### Calculated density, shear modulus and Debye temperature, crystals of space group Amm2 that contain silicon

Calculated values of density, shear modulus and Debye temperature for 12 crystals of space group Amm2 that contain silicon are given below. All runs used MACE-MPA-0 in MACE.

```
crystal,density (g/cm³),shear modulus (GPa),elastic Debye temperature (K)
Si12GeSnC10,3.70,96.36,735.2
Ba2SiGe,4.78,16.18,190.8
CaHfSi2,5.90,62.10,398.8
La2CdSi,6.00,21.62,205.4
Ti2Co3Si3Ge,6.03,36.68,351.9
Ti3PtSi4,6.57,49.10,376.2
Zr3Ru2MoSi3,7.43,92.44,462.4
ZrHfCo4Si2Ge2,8.35,80.35,427.3
Ta2Mo2Si5Ge3,8.66,137.19,536.4
Ni3Pd2PtSi3,9.66,60.76,359.2
Pd3Pt2RuSi3,11.45,56.66,306.6
Ni2Pt4Si3,12.99,35.84,232.7
```

Of the crystals in the table, Ni2Pt4Si3 had the highest density (12.99 g/cm³) and Si12GeSnC10 the lowest density (3.70 g/cm³). No clear relation between the density and the Debye temperature was seen in this table. The 4 crystals that contain platinum had a mean density of 10.17 g/cm³. The others had a mean of 6.36 g/cm³.

Some of these crystals exist only on paper. Calculations of this kind gave no indication whether all of them can be made.